# Films that contain lanthanum, calculated ionisation energy and minimum direct gap

The table lists the ionisation energy and minimum direct gap of 20 films that contain lanthanum, calculated with PBE in Quantum ESPRESSO 7.5.

| crystal | crystal structure | film | ionisation energy (eV) | minimum direct gap (eV) |
|---|---|---|---|---|
| LaSbTe(100) | P4/nmm | 4.4 Å | 4.9 | 0.289 |
| KLaPdO3(100) | C2/m | 13.0 Å | 2.9 | 0.679 |
| La2Se2S(11-20) | P-6m2 | 7.0 Å | 3.5 | 0.788 |
| LaH3(110) | Fm-3m | 7.9 Å | 3.0 | 1.083 |
| Li3LaSeC(11-20) | P3m1 | 10.1 Å | 2.9 | 1.189 |
| La2YSc3In3N9(010) | – | 7 Å, La at the surface | 3.4 | 1.474 |
| La4Se3N2(100) | Pnnm | 7.2 Å | 5.0 | 1.479 |
| La4Y2O9(100) | C2/m | 13.5 Å | 3.8 | 1.948 |
| RbLaO2(11-20) | R-3m | 7.5 Å | 3.2 | 2.039 |
| La4S5O(010) | Cm | 6.4 Å | 4.6 | 2.124 |
| LaCuO2(11-20) | – | 8 Å, La at the surface | 3.6 | 2.151 |
| LaYCu2O4(11-20) | – | 8 Å, Y at the surface | 4.4 | 2.302 |
| LaGaO3(11-20) | R-3c | 8.4 Å | 6.1 | 2.660 |
| LaAsO3(001) | P2_1/m | 18.2 Å | 5.0 | 2.727 |
| La2MgTiO6(010) | P2_1/c | 11.3 Å | 5.7 | 3.033 |
| LaYO3(11-20) | P3m1 | 7.6 Å | 4.2 | 3.086 |
| La2Br3Cl3(0001) | – | 9 Å, Br at the surface | 6.8 | 3.295 |
| LaCl3(0001) | – | 9 Å, Cl at the surface | 7.2 | 3.800 |
| La2SO6(001) | C2/c | 16.1 Å | 4.9 | 3.965 |
| LaOF(110) | half-Heusler | 4.1 Å | 5.3 | 4.172 |

Where the minimum direct gap is larger, the ionisation energy is mostly higher as well. RbLaO2(11-20) is an exception: its minimum direct gap is larger than that of LaSbTe(100) (2.039 eV against 0.289 eV), yet its ionisation energy is lower (3.2 eV against 4.9 eV).